The table lists the electron affinity, minimum direct gap and ionisation energy of 8 sheets that contain tellurium, as calculated with HSEsol in VASP 6.6.1. Prior to these calculations, the structures were relaxed with rev-vdW-DF2.

```
crystal	form	electron affinity (eV)	minimum direct gap (eV)	ionisation energy (eV)
SnTe	3 layers	4.20	0.237	4.4
SnSb2Te4	2 layers	4.44	0.522	5.0
Mo2Te3Se	2 layers	3.67	1.547	5.0
WTe2	3 layers	3.71	1.504	5.0
GeSnSb4Te8	single layer	4.25	0.993	5.1
PbSb2Te4	parallel, Te over a deeper Te	4.46	0.614	5.1
MoTe2	3 layers	3.92	1.538	5.2
GeBi2Te4	2 layers	4.30	0.983	5.3
```

As a rule, crystals whose minimum direct gap is larger have a smaller electron affinity. An exception is formed by PbSb2Te4 and SnTe: PbSb2Te4 has the larger minimum direct gap (0.614 eV against 0.237 eV), yet its electron affinity is larger (4.46 eV against 4.20 eV).